Calculated effective hole mass and minimum direct gap for crystals that contain oxygen

We look at 6 crystals that contain oxygen. Their effective hole mass and minimum direct gap were calculated with HSE06+D3(BJ). The code was the unnamed code. The atomic positions and cells were first relaxed with r2SCAN+D3(BJ). Note on the mass column: it is taken from the formula, not from the calculations.

\begin{tabular}{lrrr}
\hline
crystal & hole mass (mₑ) & minimum direct gap (eV) & mean atomic mass (u) \\
\hline
H3Se2C4NO (P-1) & 0.53 & 1.35 & 21.7 \\
H3C4S2NO (P-1) & 0.77 & 1.91 & 13.2 \\
Sn2O3 (C2/m) & 0.98 & 2.66 & 57.1 \\
H2C7O6 (P-1) & 1.73 & 3.25 & 12.1 \\
Bi2SeO5 (Aem2) & 1.85 & 4.10 & 72.1 \\
CO2 (Pnma) & 3.47 & 8.52 & 14.7 \\
\hline
\end{tabular}

The largest minimum direct gap in the table belongs to CO2. The smallest belongs to H3Se2C4NO. In this table, effective hole mass and minimum direct gap give the same order of crystals, without exception. Group the crystals. 3 of them contain hydrogen, with a mean minimum direct gap of 2.17 eV. The others give a mean of 5.09 eV.